Distance to the site's neighbours and change in volume per atom of point defects in crystals that contain sulfur

For 10 point defects in crystals that contain sulfur, we calculated the distance to the site's neighbours and change in volume per atom with MACE-MPA-0+D3(BJ) in MACE, and the results are collected in the table below.

| crystal | crystal structure | defect | mean distance to neighbours (Å) | change in volume (%) |
|---|---|---|---|---|
| SnS2 | R-3m | Rh-doped, cell of 36 atoms | 2.40 | -1.98 |
| Sb2AsS2 | C2/m | Si-doped, cell of 30 atoms | 2.58 | -0.36 |
| WMoSe2S2 | P-6m2 | 25% As, +1.5% biaxial strain in the (0001) plane | 2.56 | 0.94 |
| Al2GaInS6 | R3 | Sn-doped, cell of 30 atoms | 2.60 | 2.79 |
| GaS | P6_3/mmc | Cd-doped, cell of 32 atoms | 2.52 | 1.52 |
| Cu2ZnSnS4 | I-4 | P-doped, cell of 32 atoms | 2.41 | 0.20 |
| Mo4Se7S | P3m1 | P-doped, cell of 36 atoms | 2.40 | -0.70 |
| ZnIn2S4 | R3m | 6.25% Sb | 2.80 | 1.84 |
| Sn2SeS3 | P3m1 | 8.33% Br, −1% biaxial strain in the (0001) plane | 2.86 | 1.67 |
| WS2 | P6_3/mmc | Ba-doped, cell of 24 atoms | 2.80 | 6.00 |

A larger distance to the site's neighbours is, for most entries, accompanied by a larger change in volume per atom. For Si-doped Sb2AsS2 and Cd-doped GaS, the trend does not hold: the distance to the site's neighbours is 2.58 Å for Si-doped Sb2AsS2 and 2.52 Å for Cd-doped GaS, whereas the change in volume per atom is -0.36 % and 1.52 %, respectively, so the change in volume per atom of Si-doped Sb2AsS2 is smaller. A further exception is Sn2SeS3 with 8.33% Br compared with Sn-doped Al2GaInS6: its distance to the site's neighbours is larger (2.86 Å against 2.60 Å), yet its change in volume per atom is smaller (1.67 % against 2.79 %).